The volume per atom and density below are computed values. We got them with PET-MAD-S 1.6+D3(BJ) in UPET 0.3.1, for 10 crystals that contain chlorine. The mean atomic mass is just the formula, worked out. No calculation needed.

| crystal | volume per atom (Å³) | density (g/cm³) | mean atomic mass (u) |
|---|---|---|---|
| CsKICl (P4/mmm) | 45.193 | 3.071 | 83.59 |
| Cs2Pb2BrCl5 (I4/mmm) | 36.767 | 4.233 | 93.74 |
| BaCl2 (CdI2 type) | 34.996 | 3.293 | 69.41 |
| Cs2TeCl6 (Fm-3m) | 31.297 | 3.573 | 67.35 |
| CuSbPCl (P3m1) | 20.836 | 5.015 | 62.93 |
| SrCaNCl (R3m) | 20.674 | 3.557 | 44.29 |
| TeH3CCl3 (P2_1/c) | 18.780 | 2.752 | 31.12 |
| CaClF (P4/nmm) | 16.841 | 3.107 | 31.51 |
| LiCl (rock salt) | 16.287 | 2.161 | 21.20 |
| IClF6 (Cm) | 15.579 | 3.682 | 34.54 |

Now compare the mean atomic mass with the volume per atom. A higher mean atomic mass mostly comes with a larger volume per atom. The trend isn't perfect. Compare IClF6 with TeH3CCl3. Mean atomic mass: 34.54 u and 31.12 u. Volume per atom: 15.579 Å³ and 18.780 Å³. So IClF6 has the higher mean atomic mass, but its volume per atom is smaller.